# Calculated bulk modulus, formation energy and shear modulus of crystals of four elements

The table lists the bulk modulus, formation energy and shear modulus of 18 crystals of four elements, calculated with PBE in the unnamed code.

| crystal | bulk modulus (GPa) | formation energy (eV/atom) | shear modulus (GPa) |
|---|---|---|---|
| CsRbNi2Cl6 (P-6m2) | 15 | -1.244 | 5.83 |
| GaInSbAs (I2_12_12_1) | 46 | -0.188 | 26.42 |
| LiInAg6O4 (R-3m) | 61 | -0.341 | 3.05 |
| K2NaAlP2 (Ibam) | 25 | -0.573 | 16.57 |
| ScAl2InN4 (Pm) | 155 | -0.997 | 73.55 |
| CaAg2IN (P4/mmm) | 60 | -0.214 | 22.36 |
| ScInCu2O4 (P-3m1) | 128 | -1.736 | 41.42 |
| CaHf2PbO6 (P4/mmm) | 161 | -2.822 | 81.55 |
| SrAl2GaSi (P-3m1) | 51 | -0.231 | 25.63 |
| AlGa2In3N6 (C2/m) | 185 | 0.070 | 96.12 |
| Y4NiPt3Sb4 (P-43m) | 96 | -1.129 | 49.07 |
| Al3Ga3Sb2As4 (Cm) | 57 | -0.314 | 35.78 |
| Mg2Zn3Te3Se2 (R3m) | 43 | -0.730 | 19.06 |
| YScSi2O7 (C2) | 143 | -3.189 | 63.57 |
| GaCuSeS (Cc) | 67 | -0.529 | 32.22 |
| TiIr2RuO8 (Pmmm) | 251 | -1.370 | 99.11 |
| Mg6Zn2BN (P4/mmm) | 57 | -0.017 | 30.86 |
| Y2Sc2InN5 (C2/m) | 168 | -1.327 | 109.08 |

Of all entries, Y2Sc2InN5 has the highest shear modulus, at 109.08 GPa. LiInAg6O4 has the lowest, at 3.05 GPa. The bulk modulus and the shear modulus broadly increase together across the table. An exception is LiInAg6O4. With a higher bulk modulus than GaInSbAs (61 GPa and 46 GPa), it has the lower shear modulus (3.05 GPa and 26.42 GPa). For the 3 entries that contain yttrium, the mean shear modulus comes to 73.91 GPa. For the rest it is 40.64 GPa.